For 13 crystals of three elements, the band gaps were computed at the HSE06 level with Quantum ESPRESSO. The results are collected in the table. All crystal structures had first been relaxed with PBEsol before the values were calculated. Mean atomic masses are obtained from the formulas alone and were not calculated.

| crystal | structure | band gap (eV) | mean atomic mass (u) |
|---|---|---|---|
| BaIBr | half-Heusler | 5.2 | 115 |
| LiHgP | half-Heusler | 0.0 | 80 |
| Y2Hf2O7 | Fd-3m | 4.8 | 59 |
| CsRbH2 | R-3m | 3.3 | 55 |
| Rb2PdCl6 | Fm-3m | 2.3 | 54 |
| RbNiCl3 | P6_3/mmc | 3.3 | 50 |
| VCu3S4 | P-43m | 2.0 | 46 |
| RbNbO3 | Amm2 | 3.5 | 45 |
| LaAlO3 | R-3c | 5.5 | 43 |
| KLiS2 | P3m1 | 2.5 | 28 |
| Al2PN | R3m | 0.2 | 25 |
| TiSiO4 | C2 | 5.6 | 23 |
| LaAlH6 | R-3m | 3.4 | 21 |

The values in the table give no indication of a clear link between the band gap and the mean atomic mass. The mean band gap amounts to 4.8 eV among the 4 crystals that contain oxygen and to 2.5 eV among the rest. Among the crystals listed, TiSiO4 has the largest band gap, at 5.6 eV, and LiHgP the smallest, at 0.0 eV.